The values in the following table are Fermi velocity, lattice parameter c and mean nearest-neighbour distance for 6 crystals of space group R3m that contain sulfur, all computed with r2SCAN+D3(BJ) in GPAW.

| crystal | mean Fermi velocity (×10⁵ m/s) | c (Å) | mean nearest-neighbour distance (Å) |
|---|---|---|---|
| PtTeS | 3.97 | 15.87 | 2.585 |
| TaTeS | 2.19 | 19.47 | 2.575 |
| ReTeS | 3.15 | 19.86 | 2.488 |
| NbS2 | 2.18 | 18.13 | 2.470 |
| PdPtTeS | 6.51 | 18.92 | 2.467 |
| TaS2 | 2.67 | 18.26 | 2.466 |

In this table I see no clear relation between mean nearest-neighbour distance and lattice parameter c. Of all entries, PtTeS shows the largest mean nearest-neighbour distance (2.585 Å) and TaS2 the smallest (2.466 Å).